The table below lists the band gaps of 7 crystals of space group P2_1/m, calculated with PBE in CP2K 2026.2. Before these calculations, all structures had been relaxed with PBE+D3(BJ). Mean atomic masses were obtained from the formulas, not from the calculations.

```
crystal  band gap (eV)  mean atomic mass (u)
V2O5             1.485                    26
Nb2O5            2.693                    38
TaVO5            1.789                    45
Ta2O5            2.950                    63
HfS3             1.075                    69
VMoSe4           0.000                    77
NbMoSe4          0.000                    84
```

For V2O5 1.485 eV, Nb2O5 2.693 eV, Ta2O5 2.950 eV, which differ only in one element taken down a group, the band gap grows at each step. Where the mean atomic mass is higher, the band gap is in most cases smaller. For Ta2O5 and V2O5, the tendency is reversed. Although Ta2O5 has the higher mean atomic mass (63 u against 26 u), its band gap of 2.950 eV is larger than that of V2O5, 1.485 eV. Averaged over the 4 crystals that contain oxygen, the band gap is 2.229 eV, compared with 0.358 eV for the rest. With PBE, calculated band gaps tend to fall below the measured values.